### Point defects in crystals that contain phosphorus, calculated maximum shift of a host atom, gap between filled and empty levels and outward shift of the neighbours

For 7 point defects in crystals that contain phosphorus, maximum shift of a host atom, gap between filled and empty levels and outward shift of the neighbours were calculated with PBEsol, using VASP 6.6.1.

| crystal | crystal structure | defect | max. shift of a host atom (Å) | gap between filled and empty levels (eV) | mean outward shift of neighbours (Å) |
|---|---|---|---|---|---|
| GaAlP2 | P3m1 | Al-on-P antisite (site 4 of 6), cell of 36 atoms | 0.17 | 0.000 | 0.15 |
| Al6SbAs3P2 | Cm | Sb-on-Al antisite (site 2 of 4), cell of 36 atoms | 0.35 | 0.232 | 0.18 |
| SiP | – | Si-on-P antisite (site 1 of 3), sheet, cell of 36 atoms | 0.14 | 0.474 | 0.09 |
| Al4SbAs2P | Pmm2 | Sb-on-P antisite, cell of 32 atoms | 0.21 | 0.549 | 0.21 |
| Al4As3P | R3m | P-on-As antisite (site 1 of 3), cell of 32 atoms | 0.07 | 1.244 | -0.06 |
| Al2Ga3P5 | R3m | Al-on-Ga antisite (site 1 of 3), cell of 30 atoms | 0.01 | 1.378 | 0.01 |
| AlGa2InP4 | I-42m | Ga-on-In antisite, cell of 32 atoms | 0.13 | 1.435 | -0.13 |

A smaller gap between filled and empty levels is mostly found in crystals whose maximum shift of a host atom is larger. The trend fails for the Sb-on-Al antisite in Al6SbAs3P2 against the Al-on-P antisite in GaAlP2. Maximum shift of a host atom: 0.35 Å and 0.17 Å. Gap between filled and empty levels: 0.232 eV and 0.000 eV. So the Sb-on-Al antisite in Al6SbAs3P2 has the larger maximum shift of a host atom, yet its gap between filled and empty levels is larger. The largest gap between filled and empty levels belongs to the Ga-on-In antisite in AlGa2InP4 (1.435 eV), the smallest to the Al-on-P antisite in GaAlP2 (0.000 eV).